Results for crystals of space group R-3m that contain oxygen: density and volume per atom

I computed the density and volume per atom of 12 crystals of space group R-3m that contain oxygen at the SevenNet-l3i5 level with SevenNet, and the table below summarizes the values. Unlike the other columns, the mean atomic mass was not calculated but obtained from the formula.

| crystal | density (g/cm³) | mean atomic mass (u) | volume per atom (Å³) |
|---|---|---|---|
| AlHgO2 | 9.085 | 64.9 | 11.861 |
| HfGeO4 | 8.547 | 52.5 | 10.204 |
| HfTiO4 | 7.926 | 48.4 | 10.138 |
| LiBiO2 | 7.480 | 62.0 | 13.759 |
| ZnSnO2 | 6.923 | 54.0 | 12.957 |
| MgZn4O5 | 6.025 | 36.6 | 10.082 |
| Mg4Cd3O7 | 5.734 | 39.0 | 11.304 |
| LaCuO2 | 5.310 | 58.6 | 18.330 |
| Mg2AlGa3O8 | 4.648 | 29.5 | 10.533 |
| NaCrO2 | 4.132 | 26.7 | 10.749 |
| Ca4ZnO5 | 3.822 | 30.6 | 13.280 |
| SrCa3O4 | 3.757 | 34.0 | 15.020 |

In this set, the density is highest for AlHgO2 and lowest for SrCa3O4. Looking at the mean atomic masses and densities together, a higher mean atomic mass is mostly accompanied by a higher density. This does not hold for LaCuO2 and HfTiO4. Although the mean atomic mass of LaCuO2 is higher (58.6 u compared with 48.4 u), its density of 5.310 g/cm³ is lower than the 7.926 g/cm³ of HfTiO4. The lower density of LaCuO2 compared with HfTiO4 comes from its volume per atom, 18.330 Å³ against 10.138 Å³. This outweighs the heavier atoms of LaCuO2.